Listed below are change in volume per atom and distance to the site's neighbours for 16 point defects in crystals that contain nickel. None of the values is measured, since all come from PBEsol calculations in the unnamed code.

| crystal | crystal structure | defect | change in volume (%) | mean distance to neighbours (Å) |
|---|---|---|---|---|
| FeNi | Fmmm | 12.5% Cu | 0.335 | 2.485 |
| ZnNi3O4 | R-3m | Li-doped, cell of 32 atoms | -0.594 | 2.151 |
| CaAl2Ni3 | P6/mmm | Sr-doped, cell of 36 atoms | 0.882 | 3.181 |
| Co3NiSi4 | R3 | Au-doped, cell of 32 atoms | 2.692 | 2.618 |
| NiO | R-3m | Si-doped, cell of 28 atoms | 0.945 | 1.806 |
| BaNi2As2O8 | R-3 | In-doped, cell of 52 atoms | 1.742 | 2.146 |
| Ni3Se4 | C2/m | 25% S | -3.793 | 2.354 |
| NiPd | C2/m | 5.56% Ag | 1.395 | 2.675 |
| FeNi3 | I4/mmm | Au-doped, cell of 32 atoms | 2.140 | 2.552 |
| LaNiBN | P4/nmm | 12.5% S | 2.902 | 1.901 |
| AlNi | CsCl type | 3.12% Hf | 1.131 | 2.549 |
| TiNiSi | Pnma | Al-doped, cell of 24 atoms | 1.063 | 2.513 |
| Ni4W | I4/m | Pt-doped, cell of 30 atoms | 1.603 | 2.578 |
| Al3Ni | Cmmm | Cd-doped, cell of 32 atoms | 1.325 | 2.768 |
| ZrNi3 | P6_3/mmc | 16.7% Hf | -0.242 | 2.636 |
| Fe2Co3Ni3 | Pmmm | Cu-doped, cell of 32 atoms | 0.261 | 2.483 |

Within this table, the distance to the site's neighbours and the change in volume per atom show no evident correlation. Averaged over the 3 crystals that contain oxygen, the distance to the site's neighbours is 2.034 Å. For the rest of the table the mean is 2.561 Å.